Below you will find 6 films that contain germanium, each with its band gap, ionisation energy and electron affinity. These numbers were calculated, not measured: the method is SCAN, and the program is GPAW 26.7.0. Before these calculations, the crystal structures had been relaxed with a different method, PBEsol.

```
crystal        crystal structure                               film  band gap (eV)  ionisation energy (eV)  electron affinity (eV)
SiGeO4(100)              P-42_1m                              8.6 Å           3.57                     8.9                   5.296
Si2Ge(11-20)               P-3m1                    3.9 Å, H-capped           2.34                     5.2                   2.903
Si3Ge4C(010)                  Cm                              3.8 Å           0.61                     5.1                   4.536
GeTe(11-20)                  R3m                             12.5 Å           0.58                     4.8                   4.176
Ge4Br(111)                     –  13 Å, H-capped, Br at the surface           0.37                     5.6                   5.275
LiGaGe(11-20)             P6_3mc                              4.2 Å           0.20                     3.7                   3.509
```

Crystals with a larger band gap mostly have a higher ionisation energy as well. Here is one case that does not fit: the band gap is 0.61 eV for Si3Ge4C(010) and 0.37 eV for Ge4Br(111), while the ionisation energy is 5.1 eV for Si3Ge4C(010) and 5.6 eV for Ge4Br(111), so Si3Ge4C(010) has the lower ionisation energy of the two. The band gap runs from 0.20 eV for LiGaGe(11-20) up to 3.57 eV for SiGeO4(100).